**Crystals of space group P4/mmm and their elastic constant C11 and Young's modulus**

The calculations cover 10 crystals of space group P4/mmm. They were run with r2SCAN in GPAW. The table collects the resulting elastic constant C11 and Young's modulus.

```
crystal,C11 (GPa),Young's modulus (GPa)
CoRu2W,473.32,430.2
TaAl,366.35,133.7
TaCu,246.19,153.2
HfAl,201.38,175.8
TiIn,191.45,159.1
GeSnS2,107.36,90.7
MnIn2,106.95,82.3
GeSnSe2,105.57,93.3
RbKH2,54.85,27.8
K2IBr,24.01,19.3
```

A higher Young's modulus usually means a higher elastic constant C11 in this table. The link is a tendency, not an exact one. Compare HfAl with TaAl. The Young's modulus of HfAl is higher, 175.8 GPa against 133.7 GPa. But the elastic constant C11 of HfAl is lower, 201.38 GPa against 366.35 GPa. The Young's modulus is highest for CoRu2W (430.2 GPa). It is lowest for K2IBr (19.3 GPa).